The density, formation energy and volume per atom shown here were obtained from MACE-MPA-0 calculations in MACE 0.3.16 for 13 crystals that contain tin.

\begin{tabular}{lrrrr}
\hline
crystal & structure & density (g/cm³) & formation energy (eV/atom) & volume per atom (Å³) \\
\hline
HfSnPb3O7 & I4mm & 9.30 & -1.937 & 15.3 \\
InNi2Sn & Heusler & 9.19 & -0.047 & 15.8 \\
AuSn2 & fluorite & 9.16 & -0.134 & 26.2 \\
CuPdSn2 & P3m1 & 8.42 & -0.267 & 20.1 \\
SrSn2PbO6 & Fm-3m & 7.50 & -1.926 & 13.9 \\
HfSiGeSnO8 & Cmmm & 6.83 & -2.422 & 10.7 \\
BaIn2SnO6 & P4/mmm & 6.50 & -1.463 & 14.9 \\
GeSnBi2Sb2Te8 & P2 & 6.36 & -0.135 & 34.9 \\
ZnCdSn2O6 & Cm & 6.25 & -1.605 & 13.6 \\
SiGe2SnO8 & P2/m & 5.82 & -1.975 & 10.0 \\
Sn2Te3S & R-3m & 5.73 & -0.170 & 31.5 \\
Sn3PbS4 & Pm-3m & 5.60 & -0.435 & 25.6 \\
SiGe8Sn3 & P31m & 5.15 & 0.047 & 26.0 \\
\hline
\end{tabular}

SiGe8Sn3 came out with the highest formation energy, 0.047 eV/atom, and HfSiGeSnO8 with the lowest formation energy, −2.422 eV/atom. When the crystals were compared, those with a larger volume per atom mostly also had a higher formation energy. The trend was broken by GeSnBi2Sb2Te8 and SiGe8Sn3: although the volume per atom of GeSnBi2Sb2Te8 (34.9 Å³) was larger than that of SiGe8Sn3 (26.0 Å³), its formation energy (−0.135 eV/atom) was lower than that of SiGe8Sn3 (0.047 eV/atom). A second departure from the tendency appeared for Sn2Te3S against InNi2Sn. The larger volume per atom belonged to Sn2Te3S (31.5 Å³, compared with 15.8 Å³ for InNi2Sn), but the formation energy we calculated for Sn2Te3S (−0.170 eV/atom) is lower than that for InNi2Sn (−0.047 eV/atom).